Results for films that contain antimony: mean nearest-neighbour distance and surface energy

The table below lists the mean nearest-neighbour distance and surface energy of 11 films that contain antimony, all of which were calculated with PET-OMat-S in UPET.

```
crystal,crystal structure,film,mean nearest-neighbour distance (Å),surface energy (J/m²)
NaZnSb(100),P4/nmm,8.8 Å,2.85,0.302
GaBSb2(11-20),P3m1,6.0 Å,2.25,0.279
Al6SbAsP4(010),Cm,17.9 Å,2.40,0.877
MnPtSb(110),half-Heusler,4.4 Å,2.57,0.974
Li2AgSb(100),Cmcm,8.1 Å,2.75,0.360
GaBSbN(11-20),R3m,3.5 Å,1.74,0.201
TlSn2SbO6(010),Amm2,5.8 Å,2.04,0.282
Ga2InSb2P(010),Imm2,6.4 Å,2.60,0.489
Pt2Bi3Sb(0001),R-3,4.0 Å,2.89,0.336
K3Sb(0001),P6_3/mmc,16.0 Å,3.58,0.167
OsSbSe(001),P2_1/c,11.8 Å,2.49,1.091
```

No consistent trend links the mean nearest-neighbour distance to the surface energy across these crystals. Among these crystals, OsSbSe(001) has the highest surface energy, at 1.091 J/m², while K3Sb(0001) has the lowest, at 0.167 J/m².